For 12 point defects in crystals that contain gallium, the outward shift of the neighbours, maximum shift of a host atom, defect formation energy and density of states near the Fermi level given here were calculated with r2SCAN, using VASP.

| crystal | crystal structure | defect | mean outward shift of neighbours (Å) | max. shift of a host atom (Å) | defect formation energy (eV) | DOS within 0.4 eV of the Fermi level (states/eV per atom) |
|---|---|---|---|---|---|---|
| ScTaGa2Pt2 | Pmc2_1 | Pt vacancy (4-fold site), cell of 23 atoms | -0.58 | 1.025 | 2.10 | 0.5 |
| GaIn3Sb4 | R3m | In vacancy (site 1 of 3), cell of 31 atoms | -0.33 | 0.385 | 2.66 | 0.3 |
| Hf2GaSb3 | P-4m2 | Sb vacancy (8-fold site), cell of 23 atoms | -0.08 | 0.202 | 2.30 | 0.4 |
| GaSb | I-4m2 | Sb vacancy, cell of 31 atoms | -0.06 | 0.207 | 1.19 | 0.4 |
| Ti2Ga2PtRh | P-6m2 | Ti vacancy, cell of 35 atoms | -0.04 | 0.200 | 2.32 | 0.6 |
| Ga2AsN | R3m | Ga-on-As antisite, cell of 28 atoms | -0.02 | 0.145 | 1.30 | 0.2 |
| Nb3Ga | Pm-3n | Ga-on-Nb antisite, cell of 32 atoms | 0.03 | 0.066 | 0.58 | 1.0 |
| YGa2 | P6/mmm | Ga-on-Y antisite, cell of 24 atoms | 0.05 | 0.118 | 1.66 | 0.4 |
| Al4Ga2As3N3 | P3m1 | Ga vacancy (4-fold site), cell of 35 atoms | 0.11 | 0.398 | 0.62 | 0.1 |
| Ga3BAs4 | P3m1 | B vacancy, cell of 31 atoms | 0.12 | 0.398 | 0.74 | 0.2 |
| Ga2InAu2 | P6_3/mmc | Au-on-Ga antisite, cell of 30 atoms | 0.16 | 0.197 | 0.60 | 0.3 |
| KGa2In2 | I4/mmm | K-on-In antisite, cell of 25 atoms | 0.25 | 0.305 | 1.16 | 0.3 |

As a rule, though with some exceptions, the crystals with the larger outward shifts of the neighbours have the lower defect formation energies. The K-on-In antisite in KGa2In2 goes against this trend. Its outward shift of the neighbours is larger than that of the Ga-on-Nb antisite in Nb3Ga, 0.25 Å against 0.03 Å. Yet its defect formation energy is higher, 1.16 eV against 0.58 eV. The Ti vacancy in Ti2Ga2PtRh and the Pt vacancy in ScTaGa2Pt2 form a further exception. The outward shift of the neighbours of the Ti vacancy in Ti2Ga2PtRh is larger (-0.04 Å versus -0.58 Å), while its defect formation energy (2.32 eV) is higher than that of the Pt vacancy in ScTaGa2Pt2 (2.10 eV). At 0.25 Å, the outward shift of the neighbours of the K-on-In antisite in KGa2In2 is the largest listed here. The smallest value, -0.58 Å, is that of the Pt vacancy in ScTaGa2Pt2. The energies listed are for neutral defects, where atoms are exchanged with the pure elements.